Effective electron mass, effective hole mass and band gap for crystals of two elements

Here are effective electron mass, effective hole mass and band gap for 12 crystals of two elements. The calculations used PBEsol and were carried out in Elk. The crystal structures were relaxed with r2SCAN before these calculations. Unlike the other columns, the mean atomic mass needs no calculation. It is fixed by the formula.

\begin{tabular}{lrrrrr}
\hline
crystal & structure & electron mass (mₑ) & mean atomic mass (u) & hole mass (mₑ) & band gap (eV) \\
\hline
CsI & CsCl type & 0.3 & 129.91 & 1.0 & 3.625 \\
PbS & rock salt & 0.1 & 119.63 & 0.1 & 0.329 \\
BaS & rock salt & 0.4 & 84.70 & 0.6 & 2.105 \\
CsF & rock salt & 0.4 & 75.95 & 1.9 & 5.289 \\
SnC & zinc blende & 0.1 & 65.36 & 0.2 & 0.718 \\
SrS & rock salt & 0.4 & 59.84 & 0.5 & 2.372 \\
GeC & zinc blende & 0.3 & 42.32 & 0.3 & 1.525 \\
GeC & P6\_3mc & 0.4 & 42.32 & 0.4 & 2.045 \\
GaN & zinc blende & 0.2 & 41.87 & 0.4 & 1.716 \\
CaS & rock salt & 0.4 & 36.07 & 0.5 & 2.246 \\
AlN & zinc blende & 0.4 & 20.49 & 0.7 & 3.191 \\
SiC & zinc blende & 0.3 & 20.05 & 0.5 & 1.244 \\
\hline
\end{tabular}

The effective hole mass ranges from 0.1 mₑ for PbS to 1.9 mₑ for CsF. A larger effective hole mass tends to go with a larger band gap. SiC and GeC (P6_3mc) are one exception to this. The effective hole mass of SiC is larger (0.5 mₑ against 0.4 mₑ). Its band gap is smaller (1.244 eV against 2.045 eV).